This page collects 7 crystals that contain zinc together with their elastic constant C12 and mean nearest-neighbour distance, which we calculated with PET-OMat-S+D3(BJ) using UPET.

| crystal | C12 (GPa) | mean nearest-neighbour distance (Å) |
|---|---|---|
| ZnCdBrN (R3m) | 61.6 | 2.3836 |
| Zn3HgSe4 (P3m1) | 44.1 | 2.4767 |
| Zn5Te3Se2 (I-4m2) | 23.9 | 2.5401 |
| MgZn3Sn2Se6 (P31m) | 28.1 | 2.5402 |
| Zn3Cd3Te5S (P3m1) | 37.4 | 2.6328 |
| ZnHgI4 (P-4m2) | 3.2 | 2.7382 |
| ZnPbI4 (P3m1) | 19.7 | 3.0443 |

As a rule of thumb for this table, a higher elastic constant C12 goes along with a smaller mean nearest-neighbour distance, though not in every case. One exception to this is Zn3Cd3Te5S, which has a higher elastic constant C12 than Zn5Te3Se2 (37.4 GPa against 23.9 GPa), yet its mean nearest-neighbour distance of 2.6328 Å is larger than the 2.5401 Å of Zn5Te3Se2. Looking at the mean nearest-neighbour distance, the values span from 2.3836 Å for ZnCdBrN to 3.0443 Å for ZnPbI4.

These results say nothing about whether every crystal listed here can be synthesised, and some are known only from calculations.